Results for crystals that contain gallium: formation energy, maximum zone-centre phonon frequency without LO shift, shear modulus and density of states near the Fermi level

The following table holds formation energy, maximum zone-centre phonon frequency without LO shift, shear modulus and density of states near the Fermi level of 10 crystals that contain gallium, as computed with PBE in the unnamed plane-wave code.

```
crystal             structure  formation energy (eV/atom)  max. phonon at Γ, no LO shift (cm⁻¹)  shear modulus (GPa)  DOS within 0.2 eV of the Fermi level (states/eV per atom)
AlGaO3       cubic perovskite                       −1.52                                798.88                   62                                                       0.46
La2AlGa3Ni2              Cmmm                       −0.63                                324.27                   44                                                       0.75
Ti2AlGa                  Pmmm                       −0.44                                308.23                   70                                                       0.83
MgGa2P2                  R-3m                       −0.40                                308.74                   41                                                       0.08
SrZrGa2Ag2               Imm2                       −0.27                                189.52                   31                                                       0.69
GaInBiP                   R3m                       −0.10                                303.61                   23                                                       0.07
ZnGaCu2                P4/mmm                       −0.06                                203.29                   26                                                       0.25
GaIn2SbAs2              P-3m1                        0.00                                135.80                   19                                                       0.50
GaIn2Sb2N                P3m1                        0.21                                473.67                   20                                                       0.21
GaInAs2N4                P3m1                        0.46                                588.23                   27                                                       0.13
```

The table shows the shear modulus mostly running against the formation energy: higher formation energy, lower shear modulus. GaInAs2N4 and GaInBiP do not fit the tendency. With the higher formation energy (0.46 eV/atom against −0.10 eV/atom), GaInAs2N4 still has the higher shear modulus (27 GPa against 23 GPa).

Among these crystals, 3 contain aluminium. Their shear modulus averages 59 GPa, while the rest average 27 GPa. The shear modulus is highest for Ti2AlGa (70 GPa) and lowest for GaIn2SbAs2 (19 GPa).